For 12 crystals of space group P6_3mc, minimum direct gap and density were calculated with PBEsol using VASP 6.6.1. The results are given below.

| crystal | minimum direct gap (eV) | density (g/cm³) |
|---|---|---|
| ScAl2N3 | 3.162 | 3.34 |
| Y2AlN3 | 2.288 | 4.46 |
| In2BN3 | 0.381 | 6.39 |
| Mg6SiO8 | 0.588 | 2.41 |
| KMgSb | 0.576 | 2.64 |
| AlGa2P3 | 1.540 | 3.55 |
| NbTlC2 | 0.452 | 8.26 |
| Ga5C3N | 0.321 | 6.07 |
| CdZnS2 | 1.283 | 4.58 |
| GaInN2 | 0.204 | 7.01 |
| SiGeO4 | 4.274 | 2.41 |
| LiSnN | 1.783 | 5.19 |

On the whole, density decreases as minimum direct gap increases. Entries with a larger minimum direct gap mostly show a lower density. Compare Y2AlN3 (minimum direct gap 2.288 eV, density 4.46 g/cm³) with Mg6SiO8 (minimum direct gap 0.588 eV, density 2.41 g/cm³). Here the crystal with the larger minimum direct gap has the higher density.